We calculated the lattice parameter c, maximum atomic spin moment, lattice parameter b and volume per atom of 8 crystals of space group Ima2 that contain fluorine with PBE+U, using VASP, and the results are collected in the following table.

```
crystal	c (Å)	max. spin moment of an atom (μB)	b (Å)	volume per atom (Å³)
Li2CrHgF7	7.59	2.90	6.656	12.8
Li2GaNiF7	7.46	1.84	6.784	12.1
Li2ZnFeF7	7.66	4.43	6.832	12.7
Li2CrCdF7	7.72	2.90	6.973	13.7
Na2CaCoF7	7.86	3.28	7.579	15.1
Na2CaFeF7	7.92	4.44	7.654	15.5
Na2FeHgF7	7.92	4.42	7.775	15.5
VZnTl2F7	7.79	1.90	8.506	16.4
```

For the 4 crystals that contain lithium, the mean lattice parameter c amounts to 7.61 Å. The remaining crystals average 7.87 Å. Crystals with a larger volume per atom tend to have a larger lattice parameter c as well. One departure from the trend involves VZnTl2F7 and Na2CaFeF7: VZnTl2F7 has the larger volume per atom of the two (16.4 Å³ versus 15.5 Å³) but the smaller lattice parameter c (7.79 Å versus 7.92 Å).